The table below covers 10 crystals that contain indium. Its columns give the transverse speed of sound and shear modulus. None of these values was measured. They come from GFN1-xTB calculations in tblite. Unlike the other columns, the mean atomic mass depends only on the formula. A calculated crystal is not always a real one. Calculations of this kind do not show whether all of these can be made, and some exist only on paper.

| crystal | structure | mean atomic mass (u) | transverse speed of sound (km/s) | shear modulus (GPa) |
|---|---|---|---|---|
| Al5InP6 | C222 | 36.3 | 3.53 | 33.8 |
| Ga5In3P8 | P3m1 | 58.8 | 2.86 | 33.7 |
| Ga4InAs2P3 | P1 | 63.6 | 2.72 | 33.6 |
| AlInP2 | Cm | 50.9 | 2.92 | 30.4 |
| Ga4InAs4P | I-4 | 72.4 | 2.40 | 29.1 |
| AlIn5P6 | P-4m2 | 65.6 | 2.51 | 26.7 |
| GaIn2AsP2 | P3m1 | 72.7 | 2.17 | 22.5 |
| In3TlAs3P | Amm2 | 100.6 | 1.77 | 18.4 |
| GaInAs2 | P3m1 | 83.6 | 1.76 | 17.0 |
| In3As2P | C222 | 87.5 | 1.78 | 16.7 |

Crystals with a higher shear modulus tend to have a lower mean atomic mass. Compare Ga5In3P8 with AlInP2. The shear modulus is 33.7 GPa for Ga5In3P8 and 30.4 GPa for AlInP2. By the tendency, you would expect the opposite of what we find: the mean atomic mass of Ga5In3P8 is higher, 58.8 u against 50.9 u.